# A table of surface energy and mean nearest-neighbour distance for films with (100) faces that contain oxygen

All values in the table are calculated results: the surface energy and mean nearest-neighbour distance of 16 films with (100) faces that contain oxygen, obtained with MACE-MPA-0+D3(BJ) in MACE 0.3.16.

```
crystal,crystal structure,film,surface energy (J/m²),mean nearest-neighbour distance (Å)
Mg4ZnO5(100),C2/m,17.2 Å,3.16,2.04
GaPO4(100),I-4,4.9 Å,0.93,1.59
SrTiO3(100),I4/mcm,8.3 Å,1.37,2.01
BaZrO3(100),I4/mcm,11.9 Å,1.35,2.18
Mg5CdO6(100),C2/m,13.9 Å,2.57,2.08
K2HgO2(100),I4/mmm,3.9 Å,0.47,2.21
CdSeO4(100),Pmn2_1,9.9 Å,0.56,1.77
CdSnO3(100),C2/m,17.4 Å,0.85,2.08
Ga2O3(100),C2/m,18.2 Å,0.73,1.88
SiPbO4(100),Pmn2_1,6.0 Å,0.37,1.82
ZnSnO3(100),C2/m,12.6 Å,0.94,1.97
ZrO2(100),P4_2/nmc,10.8 Å,1.26,2.06
Li2GeO3(100),Cmc2_1,4.8 Å,0.88,1.81
CuBiSeO(100),P4/nmm,7.9 Å,0.76,2.30
BaSrZr2O6(100),I-42m,8.8 Å,1.35,2.16
In2O3(100),Pbcn,16.0 Å,1.41,2.13
```

The highest surface energy we found belongs to Mg4ZnO5(100), at 3.16 J/m². The lowest belongs to SiPbO4(100), at 0.37 J/m². For these crystals, the mean nearest-neighbour distance does not follow the surface energy in any obvious way. The surface energy is almost the same for GaPO4(100) (0.93 J/m²) and ZnSnO3(100) (0.94 J/m²), while the mean nearest-neighbour distance differs clearly: 1.59 Å against 1.97 Å.